Reading a table of effective electron mass, band gap and effective hole mass for crystals that contain aluminium

We calculated the effective electron mass, band gap and effective hole mass of 7 crystals that contain aluminium with SCAN, running the calculations in GPAW. The table gathers the results. Before these calculations, the crystal structures had been relaxed with a different method, PBEsol. The mean atomic mass was not calculated in the usual sense. You can get it from the formula alone.

```json
[
  {"crystal": "Al2SbAs", "structure": "P-4m2", "mean atomic mass (u)": 63, "electron mass (mₑ)": 0.17, "band gap (eV)": 0.99, "hole mass (mₑ)": 0.2},
  {"crystal": "AlGaIn2P4", "structure": "Pm", "mean atomic mass (u)": 56, "electron mass (mₑ)": 0.16, "band gap (eV)": 1.35, "hole mass (mₑ)": 0.2},
  {"crystal": "Al6SbAs3P2", "structure": "P31m", "mean atomic mass (u)": 48, "electron mass (mₑ)": 0.31, "band gap (eV)": 1.96, "hole mass (mₑ)": 0.3},
  {"crystal": "AlGa3O6", "structure": "R3", "mean atomic mass (u)": 33, "electron mass (mₑ)": 0.28, "band gap (eV)": 3.99, "hole mass (mₑ)": 1.5},
  {"crystal": "AlGaO3", "structure": "R3c", "mean atomic mass (u)": 29, "electron mass (mₑ)": 0.34, "band gap (eV)": 4.60, "hole mass (mₑ)": 1.5},
  {"crystal": "Al3GaO6", "structure": "R3", "mean atomic mass (u)": 25, "electron mass (mₑ)": 0.40, "band gap (eV)": 5.58, "hole mass (mₑ)": 1.8},
  {"crystal": "Al2O3", "structure": "R-3c", "mean atomic mass (u)": 20, "electron mass (mₑ)": 0.39, "band gap (eV)": 7.01, "hole mass (mₑ)": 1.0}
]
```

Scanning the band gap column, you will find the largest value for Al2O3, at 7.01 eV, and the smallest for Al2SbAs, at 0.99 eV. If you list the crystals from lowest to highest band gap, you have also listed them from highest to lowest mean atomic mass, with no exception. A mean band gap of 5.29 eV for the 4 crystals that contain oxygen stands against 1.43 eV for all the others.